Crystals that contain gallium: Young's modulus and elastic constant C33

Calculations with UPET 0.3.1 at the PET-MAD-S 1.6 level have now been completed for 15 crystals that contain gallium, and the table gives their Young's modulus and elastic constant C33. The mean atomic mass is not a calculated result but follows from the formula.

| crystal | Young's modulus (GPa) | C33 (GPa) | mean atomic mass (u) |
|---|---|---|---|
| KGaF4 (I-4m2) | 38.8 | 38.9 | 31 |
| Ga4CdSb4Se (R3m) | 65.5 | 95.2 | 96 |
| GaIn3Sb2As2 (P3m1) | 65.6 | 106.4 | 101 |
| AlGa2Sb3 (I-4m2) | 69.6 | 74.0 | 89 |
| CaGa2GeTe (P6_3mc) | 71.3 | 79.2 | 76 |
| AlGa7Sb4As4 (P3m1) | 85.0 | 127.6 | 81 |
| Ga2InAs3 (P3m1) | 85.3 | 124.4 | 80 |
| Ga3As2P (P3m1) | 106.5 | 142.0 | 65 |
| Al3Ga2As3P2 (R3m) | 107.3 | 147.1 | 51 |
| GaInB2Sb2P2 (P3m1) | 123.5 | 213.5 | 64 |
| Ga2InAsN2 (P3m1) | 128.7 | 223.6 | 60 |
| Ta3V3GaGe (R3) | 180.5 | 254.4 | 105 |
| GaInN2 (P-4m2) | 199.7 | 224.7 | 53 |
| GaBAsN (R3m) | 240.7 | 340.9 | 42 |
| Al2Ga3InN6 (P31m) | 268.2 | 355.2 | 38 |

Where the Young's modulus is higher, the elastic constant C33 is usually higher too. For AlGa2Sb3 and Ga4CdSb4Se, things go the other way: AlGa2Sb3 leads in Young's modulus with 69.6 GPa against 65.5 GPa, but its elastic constant C33 is lower, at 74.0 GPa compared with 95.2 GPa.